We calculated the gap between filled and empty levels and maximum atomic spin moment of 8 point defects in crystals that contain barium at the optB88-vdW level with SIESTA. The values are listed in the table below. The atomic positions and cell parameters used were those obtained from a previous PBEsol relaxation.

| crystal | crystal structure | defect | gap between filled and empty levels (eV) | max. spin moment of an atom (μB) |
|---|---|---|---|---|
| Ba3ZrTi2O9 | Cmm2 | N-doped, cell of 30 atoms | 0.580 | 0.630 |
| BaHCl | P4/nmm | H interstitial, cell of 25 atoms | 0.442 | 0.184 |
| BaB2S4 | Cc | B vacancy (3-fold site), cell of 27 atoms | 0.368 | 0.454 |
| BaLa2MnS5 | I4/mcm | Lu-doped, cell of 36 atoms | 0.225 | 3.932 |
| BaZrO3 | cubic perovskite | V-doped, cell of 40 atoms | 0.183 | 0.879 |
| BaO2 | I4/mmm | H interstitial, cell of 25 atoms | 0.000 | 0.111 |
| Ba2Hf7O16 | R-3 | Hf vacancy (6-fold site), cell of 24 atoms | 0.000 | 0.507 |
| BaNiO3 | P6_3mc | Ag-doped, cell of 30 atoms | 0.000 | 0.285 |

Of the crystals listed, 5 contain oxygen. Their gap between filled and empty levels averages 0.153 eV, whereas the remaining crystals average 0.345 eV. We find no consistent trend linking the gap between filled and empty levels to the maximum atomic spin moment among the entries listed.